Below are maximum shift of a host atom and defect formation energy of 12 point defects in crystals that contain tantalum. They come from SevenNet-0 calculations run in SevenNet 0.13.0.

| crystal | crystal structure | defect | max. shift of a host atom (Å) | defect formation energy (eV) |
|---|---|---|---|---|
| TiTaSi2C4 | P3m1 | O interstitial, cell of 33 atoms | 0.074 | −1.11 |
| LaYTa2O8 | P2 | Y-on-Ta antisite (site 2 of 2), cell of 24 atoms | 0.329 | 3.95 |
| TaN | P-62m | O interstitial, cell of 37 atoms | 0.100 | −2.14 |
| Ta | bcc | Ta interstitial, cell of 33 atoms | 0.665 | 5.17 |
| Ta3Nb2C5 | C2/m | C vacancy (site 2 of 3), cell of 29 atoms | 0.081 | 0.56 |
| Ta3Nb4VN8 | Cm | Nb vacancy (site 2 of 4), cell of 31 atoms | 0.138 | 2.03 |
| TaNbVN3 | P-6 | Nb vacancy, cell of 35 atoms | 0.222 | 1.72 |
| Ta2Nb4C3 | C2/m | Ta-on-Nb antisite (site 1 of 2), cell of 27 atoms | 0.010 | −0.15 |
| TiTaAl6 | P-6m2 | Ta-on-Al antisite (site 1 of 2), cell of 24 atoms | 0.126 | 0.25 |
| TaNbAl2Pb4O12 | I4/mmm | Al interstitial, cell of 41 atoms | 0.564 | 1.29 |
| TaB2 | P6/mmm | Ta vacancy, cell of 23 atoms | 0.052 | −0.59 |
| TaNbN2 | P-6m2 | Nb-on-Ta antisite, cell of 36 atoms | 0.025 | 0.04 |

The largest maximum shift of a host atom belongs to the Ta interstitial in Ta. The smallest belongs to the Ta-on-Nb antisite in Ta2Nb4C3. On the whole, the defect formation energy follows the maximum shift of a host atom upward. The O interstitial in TaN and the Nb-on-Ta antisite in TaNbN2 go against the tendency. The maximum shift of a host atom is larger for the O interstitial in TaN, at 0.100 Å against 0.025 Å. Its defect formation energy is still lower, at −2.14 eV against 0.04 eV. Averaged over the 3 crystals that contain carbon, the maximum shift of a host atom is 0.055 Å. The remaining crystals give 0.247 Å. Each defect is neutral. Its energy is given for atoms exchanged with the pure elements.